**Survey of surface energy and work function in films with (001) faces that contain nickel**

This table collects the surface energy and work function of 11 films with (001) faces that contain nickel. The values come from LDA calculations carried out in VASP.

| crystal | crystal structure | film | surface energy (J/m²) | work function (eV) |
|---|---|---|---|---|
| VNi2(001) | Immm | 7.4 Å | 3.3 | 5.270 |
| NiSi(001) | Pnma | 8.2 Å | 2.2 | 4.642 |
| Ni2SiGe(001) | P2_1 | 4.6 Å | 0.9 | 4.845 |
| TiNi(001) | Cmcm | 4.6 Å | 2.1 | 4.044 |
| NiWO4(001) | P2/c | 7.3 Å | 1.7 | 6.122 |
| Ni3Sn2Sb2(001) | C2/m | 10.1 Å | 0.9 | 4.455 |
| CoNi2O3(001) | Immm | 8.9 Å | 0.7 | 5.161 |
| TiNiGe(001) | Pnma | 10.5 Å | 2.8 | 4.157 |
| Ni3Sn4(001) | C2/m | 14.9 Å | 1.2 | 4.563 |
| NiCu(001) | C2/m | 16.8 Å | 2.4 | 4.987 |
| Co2NiSi6(001) | Immm | 22.5 Å | 2.0 | 5.157 |

No crystal in the table exceeds the work function of NiWO4(001), which is 6.122 eV. None falls below that of TiNi(001), which is 4.044 eV. Knowing the surface energy of a crystal in this table says little about its work function.